PET-MAD-S 1.6 calculations in UPET supply the lattice parameter a, formation energy and density for the 14 crystals of space group P4/nmm that contain palladium of this table. Mean atomic masses come from the chemical formulas, not from the calculations.

```json
[
  {"crystal": "VPdGe", "mean atomic mass (u)": 76.66, "a (Å)": 3.6606, "formation energy (eV/atom)": -0.333, "density (g/cm³)": 8.636},
  {"crystal": "NbPdGe", "mean atomic mass (u)": 90.65, "a (Å)": 3.8353, "formation energy (eV/atom)": -0.341, "density (g/cm³)": 9.041},
  {"crystal": "LaGa2Pd2", "mean atomic mass (u)": 98.24, "a (Å)": 4.4361, "formation energy (eV/atom)": -0.892, "density (g/cm³)": 8.327},
  {"crystal": "NbPd", "mean atomic mass (u)": 99.66, "a (Å)": 3.3122, "formation energy (eV/atom)": -0.335, "density (g/cm³)": 9.983},
  {"crystal": "LaGaPd2Sb", "mean atomic mass (u)": 108.65, "a (Å)": 4.5194, "formation energy (eV/atom)": -0.958, "density (g/cm³)": 8.495},
  {"crystal": "SrPd2Sb2", "mean atomic mass (u)": 108.80, "a (Å)": 4.6913, "formation energy (eV/atom)": -0.831, "density (g/cm³)": 7.714},
  {"crystal": "YPd2Sb2", "mean atomic mass (u)": 109.05, "a (Å)": 4.4311, "formation energy (eV/atom)": -0.767, "density (g/cm³)": 8.185},
  {"crystal": "BaZnPdSb2", "mean atomic mass (u)": 110.53, "a (Å)": 4.7980, "formation energy (eV/atom)": -0.775, "density (g/cm³)": 7.267},
  {"crystal": "LaPd2Sb2", "mean atomic mass (u)": 119.05, "a (Å)": 4.6707, "formation energy (eV/atom)": -0.948, "density (g/cm³)": 8.628},
  {"crystal": "HfPdGe", "mean atomic mass (u)": 119.18, "a (Å)": 4.0994, "formation energy (eV/atom)": -0.317, "density (g/cm³)": 10.839},
  {"crystal": "TaPdGe", "mean atomic mass (u)": 120.00, "a (Å)": 3.8584, "formation energy (eV/atom)": -0.277, "density (g/cm³)": 11.932},
  {"crystal": "PdIrGe", "mean atomic mass (u)": 123.76, "a (Å)": 3.9316, "formation energy (eV/atom)": -0.282, "density (g/cm³)": 13.079},
  {"crystal": "TaPd", "mean atomic mass (u)": 143.69, "a (Å)": 3.2685, "formation energy (eV/atom)": -0.371, "density (g/cm³)": 14.575},
  {"crystal": "ZrPdPb2", "mean atomic mass (u)": 153.01, "a (Å)": 4.4468, "formation energy (eV/atom)": -0.334, "density (g/cm³)": 11.275}
]
```

- BaZnPdSb2 has the largest lattice parameter a in the table (4.7980 Å). The smallest belongs to TaPd (3.2685 Å).
- As a rule, the density is lower where the lattice parameter a is larger, with some exceptions.
- One exception is PdIrGe. It has a larger lattice parameter a than NbPd, 3.9316 Å against 3.3122 Å, but a higher density, 13.079 g/cm³ against 9.983 g/cm³.
- Down one group of the periodic table, the lattice parameter a rises at every step: VPdGe 3.6606 Å, NbPdGe 3.8353 Å, TaPdGe 3.8584 Å.